## Computed minimum direct gaps for crystals that contain tin

The table below lists the minimum direct gaps of 10 crystals that contain tin, as calculated with PBEsol in FLEUR MaX-R8.1. Prior to these calculations, PBE had been used to relax the crystal structures. The mean atomic mass was determined from the chemical formula and not from the calculations.

```
crystal,minimum direct gap (eV),mean atomic mass (u)
CsSnPbBr5 (Fmmm),2.65,107.3
TiSnPb2O6 (R3m),2.52,67.7
Rb2SnCl6 (Fm-3m),2.45,55.8
K2SnCl6 (Fm-3m),2.35,45.5
Cs2SnBr6 (Fm-3m),1.39,96.0
SnPN3 (Amm2),1.33,38.3
Sr2SnPbO6 (C2/m),0.88,59.7
Ge3SnO8 (Pmmm),0.67,38.7
Si2Sn (I-4m2),0.27,58.3
Ge3Sn2Te5 (C2/m),0.16,109.3
```

The largest minimum direct gap in the table was that of CsSnPbBr5 (2.65 eV), and the smallest was that of Ge3Sn2Te5 (0.16 eV). Within this table, the mean atomic mass showed no consistent dependence on the minimum direct gap.